Calculations with PBEsol, carried out in Elk 10.4.9, yielded the band gaps of the 8 crystals that contain gallium shown in the table. The mean atomic mass listed in the table is obtained from the formula alone.

\begin{tabular}{lrr}
\hline
crystal & band gap (eV) & mean atomic mass (u) \\
\hline
GaAs (rock salt) & 0.000 & 72.32 \\
GaInS2 (Pmn2\_1) & 1.192 & 62.17 \\
GaRh (CsCl type) & 0.000 & 86.32 \\
MnCr3GaIn (P4mm) & 0.000 & 65.91 \\
GaInN2 (P3m1) & 0.313 & 53.14 \\
ScAlGaN3 (P3m1) & 1.289 & 30.61 \\
AlGa2As3 (Imm2) & 0.806 & 65.20 \\
Ga3Pt2 (P-3m1) & 0.000 & 119.87 \\
\hline
\end{tabular}

A larger band gap is in general accompanied by a lower mean atomic mass. One departure is seen for GaInS2, whose band gap of 1.192 eV is larger than the 0.313 eV of GaInN2, while its mean atomic mass of 62.17 u is higher than the 53.14 u of GaInN2. It is usual for PBEsol to give band gaps smaller than the measured values.